# Exercise: maximum zone-centre phonon frequency without LO shift, volume per atom and Young's modulus for crystals that contain lanthanum

This exercise uses 11 crystals that contain lanthanum. Their maximum zone-centre phonon frequency without LO shift, volume per atom and Young's modulus come from calculations with PBEsol in VASP.

| crystal | structure | max. phonon at Γ, no LO shift (cm⁻¹) | volume per atom (Å³) | Young's modulus (GPa) |
|---|---|---|---|---|
| LaScIn2O6 | P-6m2 | 599 | 14.60 | 68.0 |
| La2ZnSi | Amm2 | 286 | 25.33 | 39.7 |
| LaYTe3 | P3m1 | 157 | 33.64 | 28.0 |
| La2LuScO6 | P-6m2 | 645 | 15.31 | 160.2 |
| NaLaMg4As4 | P2/m | 298 | 23.66 | 82.5 |
| LaRu2Si2 | I4/mmm | 399 | 17.36 | 196.6 |
| LaNi2P2 | I4/mmm | 331 | 14.91 | 212.9 |
| LiLaCdAs2 | Pmmm | 372 | 21.14 | 91.5 |
| LaPtSb | half-Heusler | 155 | 25.78 | 88.9 |
| LaH2F | P6/mmm | 1122 | 17.09 | 59.9 |
| LaMgBN | P4/nmm | 1067 | 15.40 | 144.3 |

Crystals with a higher maximum zone-centre phonon frequency without LO shift mostly have a smaller volume per atom. The trend fails for LaH2F and LaScIn2O6. Their maximum zone-centre phonon frequency without LO shift values are 1122 cm⁻¹ and 599 cm⁻¹. Their volume per atom values are 17.09 Å³ and 14.60 Å³. The volume per atom of LaH2F is larger, although its maximum zone-centre phonon frequency without LO shift is higher. The maximum zone-centre phonon frequency without LO shift of LaYTe3 is 157 cm⁻¹, close to the 155 cm⁻¹ of LaPtSb. The volume per atom, however, is 33.64 Å³ for LaYTe3 and 25.78 Å³ for LaPtSb.

Keep in mind that calculations of this kind cannot tell us whether every crystal here can be made. Some are known only on paper.